Gap between filled and empty levels and defect formation energy for sulfur vacancies

The calculations covered 12 sulfur vacancies. They were done in GPAW with PBEsol. The table records the gap between filled and empty levels and defect formation energy for each.

```
crystal    crystal structure                                               defect  gap between filled and empty levels (eV)  defect formation energy (eV)
Ge4SeS7                  R3m            S vacancy (site 2 of 3), cell of 23 atoms                                      0.00                          0.92
Pb2SeS                P4/mmm                          S vacancy, cell of 31 atoms                                      0.00                          2.12
ZrHf2SeS5                  –     S vacancy (site 1 of 3), sheet, cell of 35 atoms                                      0.00                          3.20
Co3Sn2S2                R-3m                          S vacancy, cell of 27 atoms                                      0.00                          2.62
Ge3TeSeS                P3m1                          S vacancy, cell of 23 atoms                                      0.00                          2.36
Pb6SeS5                P-3m1            S vacancy (site 3 of 3), cell of 35 atoms                                      0.10                          2.05
MgTiS3                    Cm  S vacancy (next to 3 Mg and 1 Ti), cell of 29 atoms                                      0.11                          1.72
Sb2Te2S                    –                   S vacancy, sheet, cell of 34 atoms                                      0.18                          1.37
Cd2HgS3                 P3m1            S vacancy (site 4 of 6), cell of 35 atoms                                      0.56                          2.22
MgZn2BeS4                R3m  S vacancy (next to 3 Be and 1 Mg), cell of 31 atoms                                      0.89                          4.62
W2MoSe2S4                  –     S vacancy (site 2 of 4), sheet, cell of 26 atoms                                      1.23                          3.12
ZnS                      R3m            S vacancy (site 4 of 4), cell of 31 atoms                                      1.71                          2.10
```

The defect formation energy ranged from 0.92 eV for the S vacancy in Ge4SeS7 to 4.62 eV for the S vacancy in MgZn2BeS4. Knowing the gap between filled and empty levels did not help to predict the defect formation energy here. The two were not clearly related. All defects were neutral. Atoms were exchanged with the pure elements to get the energies.